For 7 point defects in crystals that contain oxygen, the maximum gap near the Fermi level and maximum atomic spin moment were calculated with BLYP, using SIESTA 5.4.2, and the results are collected in the following table. The crystal structures had been relaxed with PBEsol before these calculations.

| crystal | crystal structure | defect | max. gap near the Fermi level (eV) | max. spin moment of an atom (μB) |
|---|---|---|---|---|
| MgZn2O3 | P3m1 | Mn-doped, cell of 36 atoms | 0.6 | 4.380 |
| SnSiO4 | P2_1 | N-doped, cell of 24 atoms | 1.2 | 0.781 |
| TaNbO5 | Pmc2_1 | Mo-doped, cell of 28 atoms | 2.1 | 0.490 |
| ZrO2 | P4_2/nmc | Ni-doped, cell of 24 atoms | 2.5 | 2.005 |
| AlGa2InO6 | R3 | Ga vacancy (site 1 of 2), cell of 39 atoms | 2.7 | 0.407 |
| HfSiO4 | I4_1/amd | Nb-doped, cell of 36 atoms | 3.3 | 0.747 |
| Li2TaNbO6 | R3 | Li vacancy (site 1 of 2), cell of 39 atoms | 3.3 | 0.097 |

Mn-doped MgZn2O3 shows the largest maximum atomic spin moment in the table (4.380 μB), while the smallest belongs to the Li vacancy in Li2TaNbO6 (0.097 μB). A tendency can be seen in the table: a larger maximum atomic spin moment mostly comes with a smaller maximum gap near the Fermi level. An exception is Nb-doped HfSiO4. Its maximum atomic spin moment of 0.747 μB exceeds the 0.407 μB of the Ga vacancy in AlGa2InO6, but its maximum gap near the Fermi level, 3.3 eV, is larger than that of the Ga vacancy in AlGa2InO6, 2.7 eV.